# Data on formation energy, volume per atom, Debye temperature and Young's modulus for crystals that contain gallium

Using UPET 0.3.1 at the PET-MAD-S 1.6 level, we calculated the formation energy, volume per atom, Debye temperature and Young's modulus of 16 crystals that contain gallium. The table summarizes the results.

| crystal | formation energy (eV/atom) | volume per atom (Å³) | elastic Debye temperature (K) | Young's modulus (GPa) |
|---|---|---|---|---|
| KMg2Ga (F-43m) | 0.184 | 25.99 | 140.26 | 11 |
| Ga2InBi3 (P3m1) | -0.036 | 34.16 | 178.63 | 55 |
| Ga2InSb3 (Imm2) | -0.227 | 30.85 | 226.38 | 65 |
| GaIn2As2P (Cm) | -0.397 | 25.56 | 279.43 | 82 |
| Ga2CuSbS2 (I-4m2) | -0.454 | 21.94 | 304.37 | 83 |
| Y6AlGaCd2S14 (P3) | -1.850 | 21.34 | 338.55 | 85 |
| AlGa2SbP2 (Cm) | -0.433 | 22.89 | 358.65 | 101 |
| TiGa6W (C2/m) | -0.172 | 14.94 | 372.17 | 175 |
| GaBSbAs (Pmm2) | 0.076 | 20.38 | 373.91 | 132 |
| AlGaPN (Pc) | -0.563 | 15.23 | 544.43 | 162 |
| AlGaPN (Pmm2) | -0.618 | 15.09 | 572.18 | 179 |
| Ga2InN3 (Immm) | -0.052 | 10.49 | 587.75 | 300 |
| Ti2GaC (R-3m) | -0.875 | 13.63 | 589.66 | 240 |
| Al3Ga2InPN5 (Cm) | -0.746 | 12.93 | 606.48 | 219 |
| Sc2Ga2InN5 (R-3m) | -0.934 | 10.76 | 624.25 | 283 |
| Sc2AlGaN4 (I4/mmm) | -1.448 | 10.18 | 865.31 | 385 |

With 385 GPa, Sc2AlGaN4 shows the highest Young's modulus. KMg2Ga shows the lowest, with 11 GPa. A larger volume per atom mostly goes with a lower Young's modulus.

Ga2InBi3 departs from this trend: its volume per atom of 34.16 Å³ exceeds the 25.99 Å³ of KMg2Ga, yet its Young's modulus of 55 GPa is higher than the 11 GPa of KMg2Ga. Averaged over the 6 crystals that contain nitrogen, the Young's modulus is 255 GPa. The remaining crystals average 103 GPa.